### Calculated density and mean nearest-neighbour distance of crystals of two elements

For 12 crystals of two elements, the table lists density and mean nearest-neighbour distance. These are calculated values, obtained with vdW-DF in SIESTA 5.4.2. I worked out the mean atomic mass from each formula, so it isn't a product of the calculations.

| crystal | structure | mean atomic mass (u) | density (g/cm³) | mean nearest-neighbour distance (Å) |
|---|---|---|---|---|
| AgAu | WC type | 152.4 | 13.5 | 2.9677 |
| AgAu | R-3m | 152.4 | 13.5 | 2.9794 |
| Ir5Sn7 | I4mm | 149.3 | 11.4 | 2.7234 |
| WO2 | rutile | 71.9 | 10.3 | 1.9953 |
| Nb3Te4 | P6_3/m | 112.7 | 6.7 | 2.8712 |
| ZnO | rock salt | 40.7 | 6.4 | 2.1901 |
| Nb3Se4 | P6_3/m | 84.9 | 6.0 | 2.6634 |
| Nb3S4 | P6_3/m | 58.1 | 4.8 | 2.5141 |
| TiO2 | Pbcn | 26.6 | 4.1 | 1.8860 |
| Al2O3 | R-3 | 20.4 | 3.6 | 1.8714 |
| CaF2 | P4/mmm | 26.0 | 3.0 | 2.4204 |
| SrMg3 | Fm-3m | 40.1 | 2.3 | 3.3521 |

The table suggests that the mean atomic mass tends to be higher in crystals whose mean nearest-neighbour distance is larger, at least as a rule. The trend breaks down for SrMg3 and Ir5Sn7. Although SrMg3 has the larger mean nearest-neighbour distance of the two (3.3521 Å and 2.7234 Å), its mean atomic mass is lower than that of Ir5Sn7 (40.1 u and 149.3 u). The mean nearest-neighbour distance ranges from 1.8714 Å for Al2O3 up to 3.3521 Å for SrMg3.